# Table of minimum optical phonon frequency and formation energy for crystals that contain oxygen

Calculated values of minimum optical phonon frequency and formation energy are given for 11 crystals that contain oxygen. All calculations were carried out in MACE 0.3.16 at the MACE-MPA-0 level.

| crystal | structure | min. optical phonon at Γ (cm⁻¹) | formation energy (eV/atom) |
|---|---|---|---|
| Li3Cu5O4 | C2 | 67.17 | −1.00 |
| InAgO2 | P6_3/mmc | 32.86 | −1.18 |
| YAuTeO | P3m1 | 10.04 | −1.40 |
| Mg2GeSe2O2 | Cm | 20.08 | −1.47 |
| YCuTeO | P3m1 | 66.29 | −1.60 |
| TaGe2BiO6 | Amm2 | 58.93 | −1.82 |
| AlBiO3 | R32 | 53.47 | −2.03 |
| BaNbAl2O6 | I-42m | −285.33 | −2.68 |
| Zr2TiO6 | Immm | −141.84 | −3.25 |
| BaSrZr2O6 | Pmm2 | 54.56 | −3.37 |
| LuY2ScO6 | P3m1 | 71.70 | −3.64 |

The lowest formation energy was calculated for LuY2ScO6, −3.64 eV/atom, whereas Li3Cu5O4 reaches the highest formation energy in the set, −1.00 eV/atom. No clear relation between formation energy and minimum optical phonon frequency is apparent in this table. It should be noted that the negative values in the phonon table represent imaginary frequencies. These indicate that the structure, as given, is not stable.